# Computed surface energy, density of states near the Fermi level and work function for a set of films with (11-20) faces that contain silicon

The table lists 8 films with (11-20) faces that contain silicon with their surface energy, density of states near the Fermi level and work function, calculated with PBE in Quantum ESPRESSO 7.5.

```
crystal         crystal structure    film  surface energy (J/m²)  DOS within 0.2 eV of the Fermi level (states/eV per atom)  work function (eV)
Ti4PdSi(11-20)              P-6m2   6.7 Å                    1.9                                                       1.68                 4.1
CoSi2(11-20)            CdI2 type   4.2 Å                    1.4                                                       0.98                 4.6
CoAuSi4(11-20)               R-3m   3.9 Å                    1.1                                                       0.50                 4.7
CaAlSi(11-20)               P-6m2   8.4 Å                    1.0                                                       0.53                 4.1
SnGeSiC(11-20)               P3m1   5.6 Å                    0.9                                                       0.35                 4.9
CuSi2P3(11-20)               P3m1   5.6 Å                    0.5                                                       0.46                 5.1
SiGe2Pb(11-20)                R3m   6.3 Å                    0.5                                                       0.29                 4.2
Na6SiTe(11-20)              P-6m2  13.3 Å                    0.2                                                       0.34                 2.8
```

The surface energy and the density of states near the Fermi level tend to increase together. An exception is CoAuSi4(11-20): its surface energy is higher than that of CaAlSi(11-20) (1.1 J/m² against 1.0 J/m²), yet its density of states near the Fermi level is lower (0.50 states/eV per atom against 0.53 states/eV per atom).